Calculated minimum direct gaps of crystals of space group R3m

For 8 crystals of space group R3m, the minimum direct gaps were calculated with LDA using CP2K, and the results are gathered in the following table. Before these calculations were carried out, the crystal structures had been relaxed with a different method, PBEsol. It should be kept in mind that the mean atomic mass is determined by the formula and is not an outcome of the calculations.

```
crystal     minimum direct gap (eV)  mean atomic mass (u)
ScZnInO4                       1.77                    41
Zn3AlInO6                      1.27                    39
Al2GaInN4                      1.12                    37
AlGa3As2P2                     0.99                    56
MgZn3O4                        0.97                    36
GaBAs2                         0.29                    58
Zn5TeSe2S2                     0.23                    68
GeSn4Te4Se                     0.20                   114
```

The largest minimum direct gap in the table is found for ScZnInO4, namely 1.77 eV, and the smallest for GeSn4Te4Se, namely 0.20 eV. The minimum direct gap and the mean atomic mass tend to run in opposite directions here: a larger minimum direct gap usually goes together with a lower mean atomic mass. ScZnInO4 runs against this tendency: its minimum direct gap of 1.77 eV is larger than that of MgZn3O4 (0.97 eV), yet its mean atomic mass, 41 u, is higher than the 36 u found for MgZn3O4.

The calculations do not indicate whether every crystal listed here can be made, and some of them are so far known only on paper.